Calculated minimum direct gaps for crystals of space group Cm that contain selenium

Here are 12 crystals of space group Cm that contain selenium with their minimum direct gaps, calculated with PBEsol using GPAW. For the geometries, I used structures relaxed with PBE. As for the mean atomic mass, that is taken from the formula rather than calculated.

\begin{tabular}{lrr}
\hline
crystal & mean atomic mass (u) & minimum direct gap (eV) \\
\hline
Zn3Be3Se2S4 & 42.4 & 2.71 \\
Cd4Te3Se & 113.9 & 0.32 \\
GeSnSb4Se8 & 93.6 & 0.25 \\
Ge6SnTe6Se & 99.9 & 0.43 \\
Ge2Sn2Te3Se & 105.6 & 0.44 \\
Al2GaInSe6 & 71.2 & 0.71 \\
Bi2Sb2Te3Se3 & 128.1 & 0.20 \\
Zn2SeS & 60.4 & 1.39 \\
Mg2Cd3Te4Se & 97.5 & 1.00 \\
Ge2SnTe2Se & 99.7 & 0.35 \\
AlGa2InSe6 & 75.5 & 0.66 \\
Cd4SeS3 & 78.1 & 0.73 \\
\hline
\end{tabular}

Looking at minimum direct gap, Zn3Be3Se2S4 comes out highest at 2.71 eV and Bi2Sb2Te3Se3 lowest at 0.20 eV. Crystals with a larger minimum direct gap mostly have a lower mean atomic mass, though not in every case.

Ge2Sn2Te3Se and GeSnSb4Se8 go the other way. The minimum direct gap is 0.44 eV for Ge2Sn2Te3Se and 0.25 eV for GeSnSb4Se8, so larger for Ge2Sn2Te3Se, but the mean atomic mass of Ge2Sn2Te3Se is higher, 105.6 u against 93.6 u. A mean minimum direct gap of 1.61 eV holds for the 3 crystals that contain sulfur, compared with 0.48 eV for the others.